### Crystals of space group P6/mmm: volume per atom, c-axis Drude plasma energy and density

For 11 crystals of space group P6/mmm, the volume per atom, c-axis Drude plasma energy and density given here were computed with PBEsol, using the unnamed code.

| crystal | volume per atom (Å³) | c-axis Drude plasma energy (eV) | density (g/cm³) |
|---|---|---|---|
| LiCu2 | 12.17 | 8.494 | 6.098 |
| VB2 | 7.66 | 6.715 | 5.242 |
| Li5Y | 21.47 | 4.518 | 1.593 |
| VAl2 | 14.40 | 3.792 | 4.032 |
| LaRu2 | 21.94 | 3.043 | 8.605 |
| LaCu5 | 15.16 | 6.432 | 8.338 |
| BaLi5 | 28.10 | 4.705 | 1.694 |
| SrGe2 | 24.89 | 3.676 | 5.178 |
| NiGe | 13.78 | 6.561 | 7.912 |
| VGa2 | 14.11 | 4.428 | 7.469 |
| PdSn | 20.13 | 6.479 | 9.288 |

Crystals with a higher c-axis Drude plasma energy tend to have a smaller volume per atom, though the trend is not strict. Among the crystals that break the pattern are BaLi5 and VAl2, where a higher c-axis Drude plasma energy for BaLi5 (4.705 eV against 3.792 eV) goes with a larger volume per atom (28.10 Å³ against 14.40 Å³). At 8.494 eV, the c-axis Drude plasma energy of LiCu2 is the highest listed, whereas that of LaRu2, at 3.043 eV, is the lowest.